### Calculated electron affinity, band gap and ionisation energy of films that contain nitrogen

I ran PBEsol calculations in Quantum ESPRESSO 7.5 for 12 films that contain nitrogen, and the table gives the resulting electron affinity, band gap and ionisation energy. Before these calculations, the structures were relaxed with a different method, PBE.

| crystal | crystal structure | film | electron affinity (eV) | band gap (eV) | ionisation energy (eV) |
|---|---|---|---|---|---|
| BN(11-20) | wurtzite | 7.7 Å | 2.77 | 3.9 | 6.7 |
| SiGeN2O(010) | Cm | 9.0 Å | 4.88 | 1.7 | 6.6 |
| Ge3N4(0001) | – | 8 Å, N at the surface | 5.30 | 0.7 | 6.0 |
| HfNF(100) | Pmn2_1 | 5.0 Å | 3.74 | 2.2 | 5.9 |
| Si3N4(0001) | P6_3/m | 4.4 Å | 4.66 | 1.2 | 5.9 |
| AlBN2(11-20) | R3m | 5.7 Å | 2.89 | 2.4 | 5.3 |
| GaInN2(010) | Pmc2_1 | 5.9 Å | 4.37 | 0.9 | 5.2 |
| B2PN(11-20) | R3m | 7.3 Å | 4.92 | 0.2 | 5.1 |
| Al2PN(11-20) | P3m1 | 10.5 Å | 4.13 | 0.9 | 5.0 |
| AlGaAsN(11-20) | R3m | 7.1 Å | 4.15 | 0.7 | 4.9 |
| Sc2AlN3(010) | Immm | 8.9 Å | 3.31 | 0.6 | 3.9 |
| La2YSc2InN6(010) | – | 7 Å, La at the surface | 1.65 | 0.4 | 2.1 |

On the whole, the ionisation energy follows the band gap: where the band gap is larger, the ionisation energy is usually higher too. One departure from the trend: AlBN2(11-20) has a larger band gap than Ge3N4(0001) (2.4 eV versus 0.7 eV), while its ionisation energy is lower (5.3 eV versus 6.0 eV). The 3 crystals that contain boron have a mean band gap of 2.2 eV, against 1.0 eV for the others. At the upper end of the band gap values is BN(11-20) with 3.9 eV. At the lower end is B2PN(11-20) with 0.2 eV.